The table below lists the elastic constant C11, volume per atom and Young's modulus of 7 crystals of space group P6_3/mmc, calculated with MACE-MPA-0 in MACE.

| crystal | C11 (GPa) | volume per atom (Å³) | Young's modulus (GPa) |
|---|---|---|---|
| In2CuSn3 | 57.31 | 26.30 | 30 |
| LaZnRu2 | 153.42 | 18.50 | 40 |
| ScInO2 | 219.28 | 14.78 | 153 |
| InCoCu | 182.63 | 14.56 | 99 |
| LuTaN2 | 585.66 | 11.49 | 495 |
| VB2 | 555.20 | 8.38 | 485 |
| CrB2 | 597.09 | 7.84 | 528 |

In general, a higher elastic constant C11 is accompanied by a smaller volume per atom. An exception is ScInO2: its elastic constant C11 (219.28 GPa) is higher than that of InCoCu (182.63 GPa), yet its volume per atom (14.78 Å³) is larger than that of InCoCu (14.56 Å³).